## A look at crystals that contain zinc through their Debye temperature, elastic constant C44 and volume per atom

The table below lists the Debye temperature, elastic constant C44 and volume per atom of 16 crystals that contain zinc, all calculated with MACE-MPA-0+D3(BJ) in MACE 0.3.16.

| crystal | structure | elastic Debye temperature (K) | C44 (GPa) | volume per atom (Å³) |
|---|---|---|---|---|
| MgSc4ZnO8 | F-43m | 623 | 88.45 | 11.995 |
| Zn4SiGeSn2O12 | R3 | 583 | 87.98 | 10.313 |
| Sc4ZnCdO8 | F-43m | 515 | 79.21 | 12.508 |
| Zn2Al3GaO8 | R-3m | 673 | 78.41 | 9.842 |
| MgZnGe2O6 | R3 | 586 | 55.64 | 9.987 |
| Mg3ZnGe2O8 | P-3m1 | 488 | 49.75 | 11.137 |
| ZnS | wurtzite | 336 | 24.67 | 19.533 |
| MgZn4Cd3O8 | P3m1 | 304 | 21.46 | 13.658 |
| ZnHgS2 | R3m | 217 | 17.44 | 22.615 |
| Zn2TeSe | P3m1 | 218 | 15.99 | 25.578 |
| Mg3Zn2CdS6 | P3m1 | 294 | 14.80 | 21.863 |
| HgZnTe2 | P6_3mc | 160 | 13.69 | 31.789 |
| MgZnCdSe3 | P3m1 | 210 | 13.08 | 25.864 |
| Mg3Zn2CdTe6 | P3m1 | 182 | 11.35 | 31.964 |
| ZnTeO4 | F-43m | 171 | 8.07 | 27.733 |
| Zn2PI | P3m1 | 163 | 2.08 | 25.342 |

The highest elastic constant C44 belongs to MgSc4ZnO8 (88.45 GPa), while Zn2PI has the lowest (2.08 GPa). The Debye temperature and the elastic constant C44 are broadly linked, in that crystals with a higher Debye temperature mostly show a higher elastic constant C44. One exception is Zn2Al3GaO8. Its Debye temperature of 673 K is higher than the 583 K of Zn4SiGeSn2O12, but its elastic constant C44, at 78.41 GPa, is lower than that of Zn4SiGeSn2O12, at 87.98 GPa.